## Table of longitudinal speed of sound, elastic constant C12 and shear modulus for crystals of space group Pm-3m

For 12 crystals of space group Pm-3m, the table gives the longitudinal speed of sound, elastic constant C12 and shear modulus calculated with PET-OMat-S in UPET. No calculation is involved in the mean atomic mass, which is taken from the formula.

```
crystal,mean atomic mass (u),longitudinal speed of sound (km/s),C12 (GPa),shear modulus (GPa)
Mn3InC,58.33,4.9,68,59
ZnRu3N,76.52,6.3,143,118
Mn3GaN,49.71,5.7,94,71
Mn3GaC,49.31,6.0,74,82
Ti3NbN4,36.57,8.8,137,147
Ca3AsBr3,62.12,4.4,12,23
Sb,121.76,3.3,-9,28
Sc3AlC,34.77,8.1,42,80
Zr3NbC4,51.83,8.2,103,167
Lu3TlC,148.26,4.1,27,77
Zr3VC4,46.58,8.3,104,162
HfCo3C,73.46,5.3,157,61
```

Where the longitudinal speed of sound is higher, the shear modulus tends to be higher too. Against the tendency, Mn3InC has a higher longitudinal speed of sound than Lu3TlC (4.9 km/s against 4.1 km/s) and still a shear modulus that is lower, 59 GPa against 77 GPa. The highest longitudinal speed of sound in the table belongs to Ti3NbN4 (8.8 km/s), the lowest to Sb (3.3 km/s). For Sc3AlC, longitudinal speed of sound is 8.1 km/s and shear modulus is 80 GPa. For Zr3NbC4, longitudinal speed of sound is nearly the same at 8.2 km/s, while shear modulus is clearly different at 167 GPa.